Crystals of three elements compared by formation energy and electron–phonon coupling constant

The table lists the formation energy and electron–phonon coupling constant of 16 crystals of three elements, calculated with r2SCAN in the unnamed plane-wave code.

| crystal | structure | formation energy (eV/atom) | electron–phonon coupling λ |
|---|---|---|---|
| SrAlSi | P-6m2 | -0.470 | 0.805 |
| Hf4CN2 | I4/mmm | -1.424 | 0.759 |
| TiCu4Ag | F-43m | -0.037 | 0.699 |
| Mg2InN | R-3m | -0.565 | 0.649 |
| BaGa3Cu | I4mm | -0.389 | 0.617 |
| TaVC2 | R3m | -0.131 | 0.518 |
| La3ScO | Pm-3m | -1.235 | 0.476 |
| In2AuPd2 | P3m1 | -0.454 | 0.425 |
| AlGaRu2 | Heusler | -0.521 | 0.397 |
| InNiAu2 | I-4m2 | -0.065 | 0.357 |
| Al3CoNi2 | P-3m1 | -0.601 | 0.324 |
| NiPtSi2 | Pmn2_1 | -0.569 | 0.310 |
| In4NiPd | P4/mmm | -0.329 | 0.306 |
| La3AlO | Pm-3m | -1.462 | 0.294 |
| NbWMo2 | Heusler | -0.111 | 0.279 |
| TiTaN | P3m1 | -1.266 | 0.217 |

No consistent trend connects the formation energy with the electron–phonon coupling constant in the table.